Here are the minimum direct gaps I calculated for 6 crystals of space group P4_2/mnm, using PBEsol as implemented in FLEUR. The crystal structures themselves had been relaxed beforehand with PBE. The mean atomic mass follows from the formula of each crystal and is not one of the calculated results.

```json
[
  {"crystal": "BeO", "minimum direct gap (eV)": 6.95, "mean atomic mass (u)": 12.51},
  {"crystal": "TiO2", "minimum direct gap (eV)": 1.81, "mean atomic mass (u)": 26.62},
  {"crystal": "GeO2", "minimum direct gap (eV)": 1.16, "mean atomic mass (u)": 34.88},
  {"crystal": "ZnO", "minimum direct gap (eV)": 0.66, "mean atomic mass (u)": 40.69},
  {"crystal": "In3Ru", "minimum direct gap (eV)": 0.59, "mean atomic mass (u)": 111.38},
  {"crystal": "SnO2", "minimum direct gap (eV)": 0.55, "mean atomic mass (u)": 50.24}
]
```

The minimum direct gap and the mean atomic mass broadly run against each other here, so that a larger minimum direct gap usually comes with a lower mean atomic mass. An example that does not follow the pattern is In3Ru, whose minimum direct gap of 0.59 eV exceeds the 0.55 eV of SnO2, while the mean atomic mass of In3Ru (111.38 u) is higher than that of SnO2 (50.24 u). Of all the crystals in the table, BeO has the largest minimum direct gap, at 6.95 eV, while SnO2 has the smallest, at 0.55 eV.